**Computed band gap and lattice parameter a for a set of crystals of space group P3 that contain oxygen**

The table lists the band gap and lattice parameter a of 10 crystals of space group P3 that contain oxygen, calculated with PBEsol in CP2K. Calculated with PBEsol, a band gap is usually smaller than the measured one.

```
crystal      band gap (eV)   a (Å)
HfTiSi2O8              4.2  5.6414
HfSi2PbO8              1.7  5.5323
SrAlGaGe2O8            3.1  5.3753
HfSi2GeO8              4.4  5.2676
Si3SnO8                3.3  5.1338
TiSi3O8                4.2  5.1261
Si3GeO8                4.7  5.0176
Si2Sb3AsO14            1.6  5.0163
Si2SbAs3O14            2.1  4.9072
HfSi2CO8               5.0  4.8095
```

No crystal in the table exceeds HfTiSi2O8 in lattice parameter a (5.6414 Å), and none falls below HfSi2CO8 (4.8095 Å). The data show no systematic dependence of lattice parameter a on band gap.